The density, elastic constant C44 and shear modulus of 7 crystals that contain lead were calculated with PBE in VASP and are gathered in the table that follows.

```
crystal                    density (g/cm³)  C44 (GPa)  shear modulus (GPa)
Cs2GePbI6 (P4/mmm)                    4.53          5                    8
Cs2PbCl6 (Fm-3m)                      3.59          5                    4
FeRu2Pb (Heusler)                    12.28         83                   69
Pt3Pb (Cu3Au type)                   18.69         54                   45
SnPbTeS (R3m)                         6.72          3                    9
Cs2SnPbCl6 (P4/mmm)                   3.64          5                   10
TlPbI3 (cubic perovskite)             5.15          2                    5
```

There is a broad tendency for the density to follow the shear modulus, so that a higher shear modulus mostly comes with a higher density. Compare Cs2SnPbCl6 with TlPbI3. The former has the higher shear modulus, 10 GPa against 5 GPa, but its density is lower, 3.64 g/cm³ against 5.15 g/cm³.